### Results for crystals that contain indium: Debye temperature and maximum zone-centre phonon frequency without LO shift

Listed are 14 crystals that contain indium with their Debye temperature and maximum zone-centre phonon frequency without LO shift, as calculated in MACE with MACE-MPA-0+D3(BJ).

```
crystal,structure,elastic Debye temperature (K),"max. phonon at Γ, no LO shift (cm⁻¹)"
ScInCdO4,R3m,333.87,557
Sc2Al2InN5,R3m,762.73,683
ScGa2InO6,P-3m1,537.56,653
AlIn3O6,Cm,396.62,690
YInO3,R32,423.04,571
InAgSe2,P-4m2,135.99,198
Al5InP6,P3m1,446.10,453
AlGa3In2N6,Cm,524.52,705
Al2GaInO6,R3,664.49,693
GaInSb2,P3m1,205.51,204
YScIn2N4,C2/m,522.38,514
AlGaIn3As5,R3m,237.27,347
Y2AlIn2N5,R-3m,512.66,597
ScIn3O6,R3,461.59,600
```

The Debye temperature ranged from 135.99 K for InAgSe2 to 762.73 K for Sc2Al2InN5. A tendency showed between Debye temperature and maximum zone-centre phonon frequency without LO shift: the two mostly rose together.

YScIn2N4 and AlIn3O6 did not fit the tendency. YScIn2N4 had the higher Debye temperature, 522.38 K against 396.62 K, and still the lower maximum zone-centre phonon frequency without LO shift, 514 cm⁻¹ against 690 cm⁻¹. The tendency also failed for Sc2Al2InN5 compared with AlGa3In2N6: the Debye temperature was 762.73 K for Sc2Al2InN5 and 524.52 K for AlGa3In2N6, so Sc2Al2InN5 had the higher Debye temperature, but the maximum zone-centre phonon frequency without LO shift of Sc2Al2InN5 (683 cm⁻¹) was lower than that of AlGa3In2N6 (705 cm⁻¹). Of the crystals listed, 4 contain nitrogen. Their mean Debye temperature was 580.57 K, that of the others 384.20 K.